**Crystals of space group C2/m: Young's modulus, transverse speed of sound and longitudinal speed of sound**

What follows is a table of 10 crystals of space group C2/m. For each, the Young's modulus, transverse speed of sound and longitudinal speed of sound come from calculations with MACE-MPA-0, carried out in MACE.

```
crystal	Young's modulus (GPa)	transverse speed of sound (km/s)	longitudinal speed of sound (km/s)
Pt4SiGe	96	1.49	3.6
ZrWSn2S8	59	2.28	3.9
Ge4TeSeS2	79	2.43	4.4
Y2HfTiO7	99	2.74	5.8
YSc2Cu3O6	105	2.90	6.2
FeNiRu2	282	3.28	5.9
Li2ZrNiO4	129	3.34	5.9
Zr3Nb2O10	230	3.71	7.7
Ti3GeO8	271	4.83	8.6
Ti6C5	389	5.85	9.7
```

As a rule of thumb, the Young's modulus follows the transverse speed of sound here. A crystal whose transverse speed of sound is higher mostly has a Young's modulus that is higher. The tendency does not hold everywhere. Compared with FeNiRu2, Zr3Nb2O10 has a higher transverse speed of sound (3.71 km/s against 3.28 km/s) but a lower Young's modulus (230 GPa against 282 GPa).

One limitation applies throughout: calculations like these do not establish that each crystal can be made, and some are purely hypothetical.